This table covers 11 crystals that contain platinum. Their net spin moment per atom and density were calculated in VASP 6.6.1 at the TPSS level.

| crystal | net moment per atom (μB) | density (g/cm³) |
|---|---|---|
| MnPt3 (Cu3Au type) | 1.07 | 17.88 |
| CoNi4PdPt2 (Pmmm) | 0.72 | 13.19 |
| FeCoNi4Pt2 (Pmmm) | 1.06 | 12.75 |
| Mn2CoPt (P4/mmm) | 2.26 | 11.49 |
| MnCoNiPt (Pmmm) | 1.35 | 12.42 |
| MnFeCoPt (P4mm) | 2.21 | 11.73 |
| MnCoPdPt (P4mm) | 1.39 | 12.69 |
| NiPt2 (fluorite) | 0.61 | 15.92 |
| MnNiPdPt (Pmmm) | 1.23 | 12.71 |
| Ni3Pt (Cu3Au type) | 0.63 | 12.98 |
| MnGaPt2 (Heusler) | 1.04 | 14.52 |

Of all entries, MnPt3 has the highest density, at 17.88 g/cm³, and Mn2CoPt the lowest, at 11.49 g/cm³. Across the table, net spin moment per atom and density mostly move in opposite directions, a larger net spin moment per atom usually meaning a lower density. Despite a net spin moment per atom of 1.07 μB, larger than the 0.63 μB of Ni3Pt, MnPt3 has a density of 17.88 g/cm³, which is higher than the 12.98 g/cm³ of Ni3Pt. Mean density: 12.38 g/cm³ for the 6 crystals that contain cobalt, 14.80 g/cm³ for the others.